This log entry collects the change in volume per atom, substitution energy and distance to the site's neighbours of 17 phosphorus-doped crystals, calculated at the PET-OMAD-S+D3(BJ) level in UPET.

| crystal | crystal structure | defect | change in volume (%) | substitution energy (eV) | mean distance to neighbours (Å) |
|---|---|---|---|---|---|
| WSeS | P3m1 | P-doped, cell of 48 atoms | −0.089 | 1.454 | 2.44 |
| SiC | P6_3mc | P-doped, cell of 32 atoms | 3.827 | 1.722 | 2.12 |
| Ga2In2TeSe3 | Cm | P-doped, +1% biaxial strain in the (100) plane, cell of 32 atoms | −0.918 | 1.071 | 2.44 |
| Al2Ga3SbAs4 | R3m | P-doped, cell of 30 atoms | −0.801 | −0.158 | 2.38 |
| Ti4GeC3 | P-43m | P-doped, cell of 32 atoms | −0.710 | −2.438 | 2.32 |
| Mo2SeS3 | P3m1 | P-doped, cell of 24 atoms | −0.249 | 1.474 | 2.43 |
| HfSe2 | CdI2 type | P-doped, −0.75% biaxial strain in the (0001) plane, cell of 27 atoms | −0.425 | 1.774 | 2.52 |
| Sb2Te2S | P3m1 | P-doped, cell of 45 atoms | −0.733 | 0.898 | 2.68 |
| WMoSeS3 | Pm | P-doped, cell of 24 atoms | −0.930 | 0.923 | 2.43 |
| Hg4Te3S | P-43m | P-doped, cell of 32 atoms | −2.324 | 0.703 | 2.43 |
| MgZn5Te3S3 | P3m1 | P-doped, cell of 36 atoms | 0.100 | 1.762 | 2.31 |
| ZnTe | wurtzite | P-doped, cell of 36 atoms | −1.871 | 0.680 | 2.29 |
| WS2 | P6_3/mmc | P-doped, cell of 24 atoms | −0.036 | 1.538 | 2.43 |
| Sb4Te3Se3 | P-1 | P-doped, cell of 30 atoms | −1.539 | 0.915 | 2.83 |
| GaIn2As3 | I-4m2 | P-doped, cell of 30 atoms | −0.753 | −0.089 | 2.45 |
| Zn3Hg2S5 | R3m | P-doped, cell of 30 atoms | 0.090 | 2.352 | 2.29 |
| W4SeS7 | P3m1 | P-doped, cell of 48 atoms | −0.390 | 0.732 | 2.44 |

There is a general tendency for a higher substitution energy to come with a larger change in volume per atom. Compared with P-doped Ti4GeC3, P-doped Sb4Te3Se3 has a higher substitution energy, 0.915 eV against −2.438 eV, and nevertheless a smaller change in volume per atom, −1.539 % against −0.710 %. Among the 6 crystals that contain tellurium, the mean change in volume per atom comes to −1.214 %, while the others have a mean of −0.042 %. At the top of the range sits P-doped SiC, with a change in volume per atom of 3.827 %. P-doped Hg4Te3S is at the bottom with −2.324 %.